I have now computed mean nearest-neighbour distance and density for 9 crystals of space group I4/mmm that contain fluorine with MACE-MPA-0+D3(BJ), running MACE, and the results are collected in the following table. The column of mean atomic mass is derived from the formula of each crystal rather than calculated.

| crystal | mean atomic mass (u) | mean nearest-neighbour distance (Å) | density (g/cm³) |
|---|---|---|---|
| NbCrF6 | 32.4 | 2.01 | 3.01 |
| Cs2MnF4 | 56.7 | 2.43 | 4.58 |
| PbF4 | 56.6 | 2.07 | 5.84 |
| Cs2CdF4 | 64.9 | 2.45 | 4.97 |
| Na2MnF4 | 25.3 | 2.12 | 2.80 |
| SnF4 | 38.9 | 1.97 | 4.63 |
| K2MnF4 | 29.9 | 2.27 | 2.91 |
| HgF | 109.8 | 2.17 | 9.20 |
| Rb2MnF4 | 43.1 | 2.35 | 3.85 |

- Of the crystals in the table, HgF has the highest density (9.20 g/cm³) and Na2MnF4 the lowest density (2.80 g/cm³).
- Broadly, a crystal with a higher density also has a higher mean atomic mass in these results.
- I note an exception in PbF4 compared with Cs2MnF4: its density is higher (5.84 g/cm³ versus 4.58 g/cm³), while its mean atomic mass is lower (56.6 u versus 56.7 u).
- Density is the mean atomic mass divided by the volume per atom. The atoms of Cs2MnF4 are heavier than those of PbF4, but its volume per atom is 20.55 Å³ against 16.11 Å³, and this is why Cs2MnF4 ends up the less dense of the two.